The formation energy, transverse speed of sound, elastic constant C44 and density shown here for 6 crystals of space group R-3m come from PET-OMAD-S calculations run in UPET.

```json
[
  {"crystal": "K3Cu3Sb2", "formation energy (eV/atom)": -0.18, "transverse speed of sound (km/s)": 1.6, "C44 (GPa)": 13.11, "density (g/cm³)": 4.239},
  {"crystal": "CsScSe2", "formation energy (eV/atom)": -1.61, "transverse speed of sound (km/s)": 2.3, "C44 (GPa)": 27.85, "density (g/cm³)": 4.974},
  {"crystal": "Zr5C2N3", "formation energy (eV/atom)": -1.61, "transverse speed of sound (km/s)": 4.5, "C44 (GPa)": 172.14, "density (g/cm³)": 7.129},
  {"crystal": "AgSbTe2", "formation energy (eV/atom)": -0.08, "transverse speed of sound (km/s)": 1.7, "C44 (GPa)": 30.61, "density (g/cm³)": 7.461},
  {"crystal": "Zr2Nb3N5", "formation energy (eV/atom)": -1.49, "transverse speed of sound (km/s)": 4.0, "C44 (GPa)": 189.03, "density (g/cm³)": 8.038},
  {"crystal": "Bi3Sb2Te5", "formation energy (eV/atom)": -0.07, "transverse speed of sound (km/s)": 1.2, "C44 (GPa)": 26.35, "density (g/cm³)": 8.062}
]
```

The elastic constant C44 and the transverse speed of sound mostly move together, so a higher elastic constant C44 usually means a higher transverse speed of sound. AgSbTe2 and CsScSe2 go against the trend. With 30.61 GPa against 27.85 GPa, AgSbTe2 has the higher elastic constant C44, yet its transverse speed of sound of 1.7 km/s is lower than the 2.3 km/s of CsScSe2.